Crystals of space group P3: lattice parameter a and band gap

The table lists the lattice parameter a and band gap of 8 crystals of space group P3, all calculated with PBEsol in CP2K.

```
crystal,a (Å),band gap (eV)
Cr3Ag2TeSe4S2,5.54,0.00
Cr3Ag2TeSeS5,5.43,0.00
Ta2NbN3,5.18,0.00
Ta2MoN3,5.15,0.00
Ta2WN3,5.14,0.00
TiSi3O8,5.13,4.20
Ta2VN3,5.08,0.00
Si3GeO8,5.02,4.73
```

A larger lattice parameter a usually goes with a smaller band gap, although the trend is not strict. TiSi3O8 and Ta2VN3 run against this trend: TiSi3O8 has the larger lattice parameter a (5.13 Å against 5.08 Å), yet its band gap is larger, 4.20 eV against 0.00 eV. Si3GeO8 has the smallest lattice parameter a of the set and Cr3Ag2TeSe4S2 the largest, with 5.02 Å and 5.54 Å.